Volume per atom and band gap for crystals of space group P3m1 that contain sulfur

The table below gives calculated volume per atom and band gap for 15 crystals of space group P3m1 that contain sulfur, obtained with PBE as implemented in VASP 6.6.1. Unlike the other columns, the mean atomic mass comes straight from the composition and involves no calculation of the crystal.

\begin{tabular}{lrrr}
\hline
crystal & mean atomic mass (u) & volume per atom (Å³) & band gap (eV) \\
\hline
Cd5HgS6 & 79.58 & 26.3 & 0.63 \\
CdHg3S4 & 105.30 & 26.8 & 0.00 \\
Cd7S & 102.37 & 24.9 & 0.00 \\
Cd3HgS4 & 83.26 & 26.1 & 0.53 \\
Bi3Te2S & 152.37 & 41.2 & 0.00 \\
AlTlS3 & 65.51 & 23.1 & 0.41 \\
CrSiS & 37.38 & 13.3 & 0.00 \\
ZnCdTeS4 & 61.95 & 22.8 & 0.00 \\
GaBi2Sb3S & 126.43 & 30.5 & 0.00 \\
Zn3S5 & 44.55 & 22.4 & 0.00 \\
Zn3Se2S & 64.36 & 22.5 & 1.26 \\
Cd4SeS3 & 78.10 & 27.2 & 0.74 \\
GaInSeS4 & 55.96 & 28.6 & 0.00 \\
MgZn2S3 & 41.87 & 21.1 & 2.23 \\
ZnCd5S6 & 68.32 & 24.9 & 1.11 \\
\hline
\end{tabular}

Crystals with a larger volume per atom generally also have a higher mean atomic mass, although the pattern is not without exceptions. One counter-example is GaInSeS4, whose volume per atom of 28.6 Å³ is larger than the 24.9 Å³ of Cd7S. Even so, its mean atomic mass is lower, at 55.96 u compared with 102.37 u. The values of volume per atom span from 13.3 Å³ (CrSiS) up to 41.2 Å³ (Bi3Te2S).